For 10 crystals of two elements, the table gives the density and volume per atom as calculated with PBEsol in VASP. The mean atomic mass is fixed by the formula and needs no calculation.

| crystal | density (g/cm³) | volume per atom (Å³) | mean atomic mass (u) |
|---|---|---|---|
| RbCl (Immm) | 2.9 | 35.09 | 60.5 |
| LiH (P3_221) | 0.8 | 7.85 | 4.0 |
| AgCl (rock salt) | 5.9 | 20.18 | 71.7 |
| VCr (Cmmm) | 7.2 | 11.92 | 51.5 |
| WSe2 (fluorite) | 9.8 | 19.26 | 113.9 |
| VO2 (rutile) | 4.8 | 9.63 | 27.6 |
| HfO2 (R3) | 10.9 | 10.68 | 70.2 |
| PdGe3 (Cu3Au type) | 8.0 | 16.91 | 81.1 |
| ScAg3 (Fm-3m) | 8.6 | 17.69 | 92.1 |
| SiGe2 (fluorite) | 5.0 | 19.22 | 57.8 |

A higher density largely goes together with a higher mean atomic mass, though not for every pair of crystals. The tendency does not hold for VCr and RbCl. With a density of 7.2 g/cm³, VCr exceeds RbCl (2.9 g/cm³) in this respect, but its mean atomic mass of 51.5 u is lower than that of RbCl, which is 60.5 u. RbCl is less dense than VCr despite its heavier atoms. The reason lies in the volume per atom, 35.09 Å³ for RbCl against 11.92 Å³ for VCr, which more than offsets the extra mass because density equals mean atomic mass over volume per atom.